Calculated minimum direct gap, mean nearest-neighbour distance and surface energy for films with (010) faces

This table gives computed minimum direct gap, mean nearest-neighbour distance and surface energy for 9 films with (010) faces. The calculations used r2SCAN as implemented in the unnamed code.

```
crystal         crystal structure    film  minimum direct gap (eV)  mean nearest-neighbour distance (Å)  surface energy (J/m²)
InBiS2(010)                P2_1/m  11.1 Å                      0.8                               2.5736                   0.29
SrS3(010)                    Aea2  12.1 Å                      1.5                               2.3051                   0.32
BaMgF4(010)                Cmc2_1  21.9 Å                      7.6                               2.0740                   0.37
Cu2GeS3(010)                 Imm2   5.5 Å                      0.3                               2.2004                   0.41
Sr2ZnBiP(010)              P2_1/m   8.9 Å                      1.1                               2.5907                   0.78
Ba2ZnAsN(010)              P2_1/m   6.2 Å                      0.6                               2.2361                   0.88
NbGaO4(010)                  P2/c  16.7 Å                      3.4                               1.8962                   1.25
MgSc2GeO6(010)             P2_1/c  10.6 Å                      3.6                               1.9173                   1.60
ScAlN2(010)                Pna2_1   3.4 Å                      2.5                               1.8421                   1.73
```

- A higher surface energy usually goes with a smaller mean nearest-neighbour distance in this set.
- Sr2ZnBiP(010) and SrS3(010) form an exception. Sr2ZnBiP(010) leads in surface energy, with 0.78 J/m² against 0.32 J/m². Its mean nearest-neighbour distance is larger nonetheless, with 2.5907 Å against 2.3051 Å.
- The comparison of Ba2ZnAsN(010) with BaMgF4(010) gives another counterexample. For Ba2ZnAsN(010), the surface energy is 0.88 J/m², and for BaMgF4(010), it is 0.37 J/m². Despite the higher surface energy, Ba2ZnAsN(010) has a mean nearest-neighbour distance of 2.2361 Å, which is larger than the 2.0740 Å of BaMgF4(010).
- Averaged over the 3 crystals that contain sulfur, the surface energy is 0.34 J/m². The other crystals give a mean of 1.10 J/m².